For 12 crystals that contain tellurium, the shear modulus and elastic constant C33 were calculated with Stillinger-Weber using LAMMPS 22 Jul 2025 and are given below.

```
crystal             shear modulus (GPa)  C33 (GPa)
ZnCdTe2 (I-42d)                      20         71
Hg2TeS (P-4m2)                       16         71
Hg5Te3Se2 (R3m)                      16         71
Hg4TeS3 (P-4m2)                      19         81
Hg8Te2Se3S3 (P3m1)                   18         85
Zn3HgTe3Se (R3m)                     20         89
Cd8Te3Se4S (R3m)                     26         92
Zn4HgTe2Se3 (R3m)                    25         94
Cd2TeS (R3m)                         26         95
Cd4TeSeS2 (P3m1)                     30        103
Zn2TeS (P-4m2)                       34        105
Zn5Te2SeS2 (R3m)                     35        125
```

Crystals with a higher elastic constant C33 mostly have a higher shear modulus as well. Hg8Te2Se3S3 and ZnCdTe2 run against this tendency. The elastic constant C33 is 85 GPa for Hg8Te2Se3S3 and 71 GPa for ZnCdTe2, but the shear modulus of Hg8Te2Se3S3, 18 GPa, is lower than that of ZnCdTe2, 20 GPa.

These calculations do not show whether all of these crystals can be made, and some exist only on paper.